# Effective hole mass, effective electron mass and density calculated for crystals that contain selenium

The following table contains calculated values of effective hole mass, effective electron mass and density for 8 crystals that contain selenium. The calculations were carried out in VASP with PBE. It should be kept in mind that the mean atomic mass follows from the formula and is not a result of the calculations.

```
crystal	structure	hole mass (mₑ)	electron mass (mₑ)	density (g/cm³)	mean atomic mass (u)
Cd3Pb3Te4Se2	P3m1	0.38	0.3	5.70	135.6
MgCd2Te2Se	P3m1	0.22	0.1	4.85	97.2
ZnCd4Se5	R3m	0.16	0.1	5.29	91.0
MgZn3HgSe5	R3m	0.19	0.1	5.29	81.6
Zn3Cd5SeS7	P3m1	0.46	0.1	4.54	66.3
BeCd2SeS2	Imm2	0.34	0.2	4.57	62.8
Mg5TeSe4	I-4m2	0.74	0.2	3.32	56.5
NaH6SeO6F	R3	5.66	0.9	2.71	14.9
```

It can be seen that mean atomic mass and density mostly rise together: the crystals with a higher mean atomic mass usually have a higher density. An exception to this tendency is formed by MgCd2Te2Se and MgZn3HgSe5. The mean atomic mass of MgCd2Te2Se is higher (97.2 u against 81.6 u), yet its density (4.85 g/cm³) is lower than that of MgZn3HgSe5 (5.29 g/cm³). Why is MgCd2Te2Se less dense than MgZn3HgSe5 when its atoms are heavier? The atoms of MgCd2Te2Se take up more room (33.30 Å³ compared with 25.62 Å³), and this outweighs the greater mass. The 5 crystals that contain cadmium have a mean density of 4.99 g/cm³. For the others, a mean of 3.77 g/cm³ is found. Of all crystals in the table, Cd3Pb3Te4Se2 has the highest density, 5.70 g/cm³, while NaH6SeO6F has the lowest density, 2.71 g/cm³.